# Worked example: distance to the site's neighbours and change in volume per atom of point defects in crystals that contain arsenic

In the table that follows, each of 11 point defects in crystals that contain arsenic is listed with its distance to the site's neighbours and change in volume per atom, as calculated in VASP with PBEsol.

```
crystal,crystal structure,defect,mean distance to neighbours (Å),change in volume (%)
GaB3SbAs3,Pmm2,"Sn-doped, cell of 32 atoms",2.692,4.23
Al3Ga3Sb4As2,Cm,"Sn-doped, cell of 24 atoms",2.781,2.49
AlInSbAs,P3m1,16.7% Sn,2.699,1.98
In4AsP3,R3m,"Pb-doped, cell of 32 atoms",2.685,1.50
InAs,zinc blende,6.25% Pb,2.774,1.42
AlInAsP,R3m,25% Sn,2.680,1.07
Al4Ga2AsP5,Cm,"Sn-doped, cell of 36 atoms",2.537,0.96
Al2In2AsN3,Pm,8.33% O,1.821,0.89
Ta2Nb2AsP3,Pmm2,16.7% Si,2.552,0.79
AlB2Sb2As,P3m1,"Ge-doped, cell of 24 atoms",2.040,-0.21
AlIn4As5,I-4m2,12.5% Mg,2.605,-0.64
```

- The change in volume per atom and the distance to the site's neighbours tend to rise together: where the change in volume per atom is larger, the distance to the site's neighbours is usually larger too.
- One exception is Al2In2AsN3 with 8.33% O compared with AlIn4As5 with 12.5% Mg. Its change in volume per atom of 0.89 % exceeds the −0.64 % of AlIn4As5 with 12.5% Mg, while its distance to the site's neighbours of 1.821 Å is smaller than the 2.605 Å of AlIn4As5 with 12.5% Mg.
- The distance to the site's neighbours is largest for Sn-doped Al3Ga3Sb4As2, at 2.781 Å, and smallest for Al2In2AsN3 with 8.33% O, at 1.821 Å.